The following table summarises the work function and maximum atomic spin moment obtained so far for 10 films with (11-20) faces. Every value comes from a calculation with PBE, run in Quantum ESPRESSO.

```
crystal         crystal structure   film  work function (eV)  max. spin moment of an atom (μB)
NaFeO2(11-20)                R-3m  6.1 Å                2.18                             2.336
CoAg(11-20)               WC type  8.1 Å                4.20                             1.901
FeNi(11-20)                  R-3m  5.0 Å                4.27                             2.979
NiAg(11-20)               WC type  5.5 Å                4.31                             0.574
CoRh(11-20)                  R-3m  7.9 Å                4.38                             2.066
Ni(11-20)                     hcp  6.2 Å                4.52                             0.783
FeNi2Pt(11-20)              P-6m2  5.3 Å                4.63                             2.995
MgFeB4(11-20)              P6/mmm  4.5 Å                4.79                             0.461
CrAgS2(11-20)                 R3m  3.5 Å                4.85                             2.629
NiPt(11-20)               WC type  6.8 Å                4.91                             0.915
```

The work function ranges from 2.18 eV for NaFeO2(11-20) up to 4.91 eV for NiPt(11-20). As far as this table shows, the maximum atomic spin moment and the work function vary independently of each other.